## A table of films with (010) faces with their band gap and ionisation energy

For 12 films with (010) faces, the band gap and ionisation energy were calculated with HSE06, using VASP, and are collected in the table that follows. The structures on which these results rest had been relaxed with PBE beforehand.

```
crystal,crystal structure,film,band gap (eV),ionisation energy (eV)
Si4SO7(010),–,"9 Å, S at the surface",2.222,6.77
GeSnO4(010),Cmmm,10.0 Å,2.205,8.31
MgSiP2(010),Pna2_1,12.1 Å,2.430,6.14
Si2N2O(010),Cmc2_1,11.1 Å,4.468,7.53
Sb2Te2Se(010),Cm,8.4 Å,1.429,5.32
Si2TeC2O7(010),–,"8 Å, Te at the surface",2.569,5.92
MgMnS2(010),Cm,5.5 Å,2.244,5.45
HfPbS3(010),Pnma,5.7 Å,2.601,6.37
ZrSiN2O(010),Cc,5.7 Å,3.679,7.02
Sc4AlInN6(010),Cmmm,20.2 Å,1.507,4.43
Ga3As2P(010),Imm2,18.0 Å,1.702,5.40
Ge5Te3SeS(010),Cm,8.2 Å,1.322,5.22
```

On the whole, crystals with a higher ionisation energy also have a larger band gap. Consider, as a counterexample, GeSnO4(010) and Si2TeC2O7(010). The ionisation energy is 8.31 eV for GeSnO4(010) and 5.92 eV for Si2TeC2O7(010), whereas the band gap is 2.205 eV and 2.569 eV, so the band gap of GeSnO4(010) is smaller despite its higher ionisation energy. The band gap ranges from 1.322 eV for Ge5Te3SeS(010) to 4.468 eV for Si2N2O(010). Averaged over the 5 crystals that contain silicon, the band gap is 3.074 eV. For the remaining crystals the mean is 1.859 eV.